Crystals of space group Fm-3m that contain oxygen: lattice parameter a and density

The rows hold 6 crystals of space group Fm-3m that contain oxygen. Their lattice parameter a and density are calculated values, obtained with MACE-MPA-0 in MACE. The mean atomic masses need no calculation. The formulas fix them.

```
crystal     a (Å)  density (g/cm³)  mean atomic mass (u)
Ba2ZnWO6   8.2585             7.31                 61.99
Ba2HfTiO6  8.2348             7.10                 59.70
Sr2CrReO6  7.9245             6.80                 50.94
Sr2CaOsO6  8.3130             5.80                 50.15
Ca2MgWO6   7.8994             5.18                 38.43
NaLaTi2O6  7.8077             4.93                 35.36
```

At the top for lattice parameter a stands Sr2CaOsO6, with 8.3130 Å. At the bottom stands NaLaTi2O6, with 7.8077 Å. Crystals with a larger lattice parameter a tend to have a higher mean atomic mass. Sr2CaOsO6 breaks the tendency. With 8.3130 Å, its lattice parameter a is larger than the 8.2348 Å of Ba2HfTiO6. Its mean atomic mass of 50.15 u is lower than the 59.70 u of Ba2HfTiO6.